The table lists the effective electron mass, Debye temperature and shear modulus of 7 crystals of space group R3m, as calculated with r2SCAN in VASP.

```
crystal     electron mass (mₑ)  elastic Debye temperature (K)  shear modulus (GPa)
KClO3                      1.1                            292                12.60
Sn4S7O                     0.4                            319                32.72
Al2AsP                     0.3                            471                48.35
AlCdPS                     0.2                            351                33.05
Al3GaSb3As                 0.1                            309                35.50
GaAlAs2                    0.1                            373                45.90
AlGa3SbAs3                 0.1                            333                42.50
```

- When the crystals are compared by Debye temperature, those with the higher values are mostly found to have a higher shear modulus too.
- Sn4S7O and Al3GaSb3As go against this. Although the Debye temperature of Sn4S7O (319 K) is higher than that of Al3GaSb3As (309 K), a lower shear modulus is obtained for Sn4S7O: 32.72 GPa against 35.50 GPa.
- Averaged over the 4 crystals that contain arsenic, the shear modulus is 43.06 GPa. For the remaining crystals, the average is 26.12 GPa.
- Of all crystals in the table, KClO3 has the lowest shear modulus (12.60 GPa) and Al2AsP the highest (48.35 GPa).